### Table of density and formation energy for crystals of three elements

The table lists the density and formation energy of 14 crystals of three elements, calculated with HSE06+D3(BJ) in the unnamed plane-wave code. Unlike the other columns, the mean atomic mass is fixed by the formula alone.

| crystal | mean atomic mass (u) | density (g/cm³) | formation energy (eV/atom) |
|---|---|---|---|
| Nb2SO3 (Pm) | 44.31 | 5.23 | −1.9537 |
| ZrHf3S8 (P-3m1) | 73.60 | 5.75 | −1.8775 |
| NbSO (Pm) | 46.99 | 4.92 | −1.7078 |
| ZrTiS6 (Pm) | 41.43 | 3.70 | −1.4060 |
| Ga2SeS (Cm) | 62.62 | 4.68 | −0.7532 |
| Si3GeS8 (I-42m) | 34.45 | 2.81 | −0.7314 |
| Sn3SeS5 (R3) | 66.16 | 4.93 | −0.5914 |
| Ga2Se2S3 (C2/m) | 56.22 | 4.33 | −0.4997 |
| ZnSiSe3 (R-3) | 66.08 | 5.45 | −0.4771 |
| Sn4TeS7 (Fmm2) | 68.91 | 4.38 | −0.4540 |
| C4S3Cl4 (P-1) | 26.00 | 2.07 | −0.0029 |
| C8NCl4 (P-1) | 19.38 | 2.00 | 0.1312 |
| H6Se4C13 (P-1) | 20.79 | 2.58 | 0.2348 |
| C4S3N5 (P-1) | 17.85 | 2.19 | 0.3475 |

The extremes of formation energy are 0.3475 eV/atom for C4S3N5 and −1.9537 eV/atom for Nb2SO3. As a rule, the density is lower for the crystals whose formation energy is higher. One exception is ZnSiSe3 against ZrTiS6: ZnSiSe3 has the higher formation energy (−0.4771 eV/atom against −1.4060 eV/atom), yet its density is higher (5.45 g/cm³ against 3.70 g/cm³). Mean formation energy: 0.1777 eV/atom for the 4 crystals that contain carbon, −1.0452 eV/atom for the rest.